**Survey of band gaps across crystals that contain scandium**

Listed below are the band gaps of 9 crystals that contain scandium, as obtained from calculations at the optB88-vdW level with VASP. The calculations were performed on structures that had been relaxed with r2SCAN beforehand. The mean atomic mass is determined by the formula of each crystal and is therefore independent of the calculations.

| crystal | mean atomic mass (u) | band gap (eV) |
|---|---|---|
| ScBO3 (R-3c) | 20.8 | 4.221 |
| Sc2SiGeO7 (Cm) | 27.5 | 4.445 |
| CuScO2 (R-3m) | 35.1 | 2.311 |
| YScO3 (R-3c) | 36.4 | 3.812 |
| Sc2AlGaS6 (Cm) | 37.9 | 0.689 |
| Sc2TaNbO8 (P2) | 41.0 | 3.663 |
| Sc3In2N5 (Immm) | 43.5 | 1.030 |
| ScGaIn2N4 (I-4m2) | 50.0 | 0.000 |
| ScRuBi2O6 (P4/mmm) | 66.0 | 0.000 |

Averaged over the 6 crystals that contain oxygen, the band gap is 3.075 eV. The remaining crystals average 0.573 eV. For most pairs of crystals in the table, the one with the higher mean atomic mass has the smaller band gap. Sc2SiGeO7 and ScBO3 go against this tendency. Sc2SiGeO7 has the higher mean atomic mass of the two (27.5 u against 20.8 u). Yet its band gap is larger: 4.445 eV against 4.221 eV.